What follows is a table of 11 crystals that contain cadmium. The mean nearest-neighbour distance, maximum zone-centre phonon frequency without LO shift, density and minimum optical phonon frequency given for each were calculated in CP2K 2026.2 with PBE.

\begin{tabular}{lrrrrr}
\hline
crystal & structure & mean nearest-neighbour distance (Å) & max. phonon at Γ, no LO shift (cm⁻¹) & density (g/cm³) & min. optical phonon at Γ (cm⁻¹) \\
\hline
CaCd2Sb2 & P-3m1 & 2.996 & 160 & 5.661 & 45.64 \\
CdHgTeS & Pmm2 & 2.708 & 239 & 6.236 & 16.11 \\
CdO & P4\_2/mnm & 2.206 & 470 & 5.922 & 32.91 \\
ZrCdSbN & P3m1 & 2.283 & 709 & 5.511 & 59.10 \\
ZnCdO2 & P4/mmm & 2.294 & 452 & 7.143 & -133.72 \\
CdPbSe2 & P-4m2 & 2.787 & 149 & 5.606 & 33.11 \\
CaCd2As2 & P-3m1 & 2.818 & 180 & 5.501 & 62.85 \\
LiCd2P2 & I4/mmm & 2.725 & 226 & 4.496 & -142.58 \\
CaCd2P2 & P-3m1 & 2.715 & 242 & 4.753 & 76.11 \\
ZnCdSn2O6 & R3 & 2.094 & 561 & 6.575 & 98.71 \\
ZnCd3Te4 & P-43m & 2.773 & 142 & 5.422 & -76.18 \\
\hline
\end{tabular}

Crystals with a larger mean nearest-neighbour distance tend to have a lower maximum zone-centre phonon frequency without LO shift, though the rule is not without exceptions. Compare CaCd2Sb2 with ZnCd3Te4. The mean nearest-neighbour distance is 2.996 Å for CaCd2Sb2 and 2.773 Å for ZnCd3Te4, so that of CaCd2Sb2 is larger. Even so, the maximum zone-centre phonon frequency without LO shift of CaCd2Sb2, 160 cm⁻¹, is higher than that of ZnCd3Te4, 142 cm⁻¹.

In the table, a negative frequency denotes an imaginary one. Its presence tells us that the structure is not stable in the form considered here.